This table contains 8 films that contain oxygen. Their minimum direct gap, electron affinity and ionisation energy were computed in VASP 6.6.1 with LAK. Before the values were calculated, the structures were relaxed with r2SCAN.

```
crystal        crystal structure    film  minimum direct gap (eV)  electron affinity (eV)  ionisation energy (eV)
In2O3(0001)                 R-3c   7.3 Å                      2.2                   4.552                    6.79
LaCuO2(11-20)               R-3m   7.6 Å                      2.3                   1.557                    3.81
NaNO2(010)                  Imm2  13.6 Å                      2.4                   4.341                    6.68
Al4GeO8(001)                C2/m  15.1 Å                      2.9                   3.962                    6.91
GeO2(100)                 rutile   8.9 Å                      3.2                   5.779                    8.95
PbHBrO(100)                 Pnma   7.3 Å                      3.6                   3.458                    6.82
TiO2(10-11)               P6_222   7.8 Å                      4.1                   4.356                    8.29
SiO2(0001)                P3_221  10.9 Å                      4.5                   4.296                    8.72
```

- A tendency is seen for the ionisation energy to rise with the minimum direct gap: a larger minimum direct gap mostly goes with a higher ionisation energy.
- This tendency is not followed by TiO2(10-11) and GeO2(100). Although TiO2(10-11) has the larger minimum direct gap (4.1 eV, compared with 3.2 eV for GeO2(100)), its ionisation energy of 8.29 eV is lower than the 8.95 eV of GeO2(100).
- For GeO2(100) an ionisation energy of 8.95 eV was obtained, the highest in the set, and for LaCuO2(11-20) one of 3.81 eV, the lowest.